### Table of lattice parameter a and density for crystals with the fcc structure

Below you find the lattice parameter a and density of 17 crystals with the fcc structure. None of these values were measured. They were calculated with PBEsol in VASP.

| crystal | a (Å) | density (g/cm³) |
|---|---|---|
| Pt | 3.917 | 21.74 |
| Re | 3.879 | 21.16 |
| Ta | 4.180 | 16.46 |
| Tc | 3.833 | 11.43 |
| Fe | 3.405 | 9.39 |
| Gd | 4.957 | 8.57 |
| Nb | 4.167 | 8.51 |
| Te | 4.752 | 7.90 |
| Zn | 3.849 | 7.62 |
| Cr | 3.578 | 7.55 |
| Sn | 4.740 | 7.44 |
| Se | 4.259 | 6.79 |
| As | 4.197 | 6.73 |
| I | 5.030 | 6.62 |
| V | 3.772 | 6.30 |
| Y | 4.967 | 4.82 |
| N | 3.070 | 3.22 |

We looked for a connection between the lattice parameter a and the density. In this table, none is clearly visible. A similar lattice parameter a does not mean a similar density. Re has 3.879 Å and Zn has 3.849 Å. Yet their density values are 21.16 g/cm³ and 7.62 g/cm³. Let us start with the lattice parameter a. I has the largest lattice parameter a in the table, at 5.030 Å. N has the smallest, at 3.070 Å.